### Nitrogen-doped crystals that contain oxygen with their calculated substitution energy and gap between filled and empty levels

For each of 12 nitrogen-doped crystals that contain oxygen, the table shows the substitution energy and gap between filled and empty levels. These figures were computed with r2SCAN, using VASP.

\begin{tabular}{lrrrr}
\hline
crystal & crystal structure & defect & substitution energy (eV) & gap between filled and empty levels (eV) \\
\hline
YPO4 & I4\_1/amd & N-doped, cell of 36 atoms & 5.2 & 1.421 \\
SrRu2O6 & P-31m & N-doped, cell of 27 atoms & 2.9 & 0.000 \\
MgZnO2 & Pm & N-doped, cell of 32 atoms & 5.6 & 1.158 \\
Li2MnO3 & C2/m & N-doped, cell of 36 atoms & 4.7 & 1.096 \\
Ca3PbO & Pm-3m & N-doped, cell of 35 atoms & 3.8 & 0.000 \\
SiO2 & P3\_221 & N-doped, cell of 27 atoms & 5.2 & 1.806 \\
Mg2SiO4 & P-3m1 & N-doped, cell of 42 atoms & 6.1 & 0.000 \\
ZnSiO3 & Imm2 & N-doped, cell of 50 atoms & 4.4 & 1.608 \\
SiGe3O8 & Cmmm & N-doped, cell of 24 atoms & 4.3 & 1.800 \\
CdSnO3 & R-3 & N-doped, cell of 40 atoms & 4.7 & 1.348 \\
ScZnGaO4 & R3m & N-doped, cell of 28 atoms & 5.7 & 0.000 \\
NaLaZr2O6 & Imm2 & N-doped, cell of 30 atoms & 5.4 & 1.400 \\
\hline
\end{tabular}

Among these crystals, N-doped Mg2SiO4 has the highest substitution energy (6.1 eV) and N-doped SrRu2O6 the lowest substitution energy (2.9 eV). Sorted by substitution energy, the crystals show no orderly pattern in their gaps between filled and empty levels. The substitution energy alone does not settle the gap between filled and empty levels. N-doped MgZnO2 and N-doped ScZnGaO4 are close in substitution energy (5.6 eV, 5.7 eV) yet differ clearly in gap between filled and empty levels (1.158 eV, 0.000 eV). These energies are for neutral defects. The pure elements serve as the source and sink of atoms.